Calculated density of states near the Fermi level and degree of spin polarisation near the Fermi level for elemental crystals

The table gives calculated values of the density of states near the Fermi level and degree of spin polarisation near the Fermi level for 7 elemental crystals. The calculations were done in FLEUR with PBEsol. A separate method, PBE, was used to relax the crystal structures before these calculations were made.

```
crystal  structure  DOS within 0.2 eV of the Fermi level (states/eV per atom)  degree of spin polarisation (%)
Fe             bcc                                                      0.972                             46.6
Co             hcp                                                      0.887                             63.8
Co        P6_3/mmc                                                      0.921                             65.5
Co             fcc                                                      1.184                             73.4
Ni             fcc                                                      1.714                             79.5
Ni             hcp                                                      2.054                             83.2
Ho             hcp                                                     17.485                             92.2
```

The highest degree of spin polarisation near the Fermi level is found for Ho and the lowest for Fe, with values of 92.2 % and 46.6 %. As a rough trend, the density of states near the Fermi level is higher for crystals whose degree of spin polarisation near the Fermi level is higher. Co (hcp) and Fe go against this tendency. Co (hcp) has the higher degree of spin polarisation near the Fermi level of the two (63.8 % against 46.6 %), but its density of states near the Fermi level (0.887 states/eV per atom) is lower than that of Fe (0.972 states/eV per atom).